For 8 germanium-doped crystals, the table shows density of states near the Fermi level and substitution energy. These are results of PBEsol calculations run in the unnamed plane-wave code.

| crystal | crystal structure | defect | DOS within 0.4 eV of the Fermi level (states/eV per atom) | substitution energy (eV) |
|---|---|---|---|---|
| Th4AsP3 | Im-3m | Ge-doped, cell of 32 atoms | 0.69 | 1.364 |
| TiSi | Pnma | Ge-doped, cell of 32 atoms | 0.40 | 0.396 |
| AlPd | CsCl type | Ge-doped, cell of 32 atoms | 0.34 | 1.391 |
| CaSb2 | Cmcm | Ge-doped, cell of 24 atoms | 0.31 | 0.328 |
| YC2 | I4/mmm | Ge-doped, cell of 24 atoms | 0.26 | 1.683 |
| Al8Mo3 | C2/m | Ge-doped, cell of 33 atoms | 0.23 | 0.527 |
| NbAl3 | I4/mmm | Ge-doped, cell of 36 atoms | 0.16 | 0.389 |
| AlGaPN | R3m | Ge-doped, cell of 28 atoms | 0.13 | 1.203 |

Ge-doped YC2 has the highest substitution energy in the table, at 1.683 eV, and Ge-doped CaSb2 the lowest, at 0.328 eV. The density of states near the Fermi level and the substitution energy show no obvious connection here. All defects are taken as neutral, with energies referred to the pure elements as the source and sink of atoms.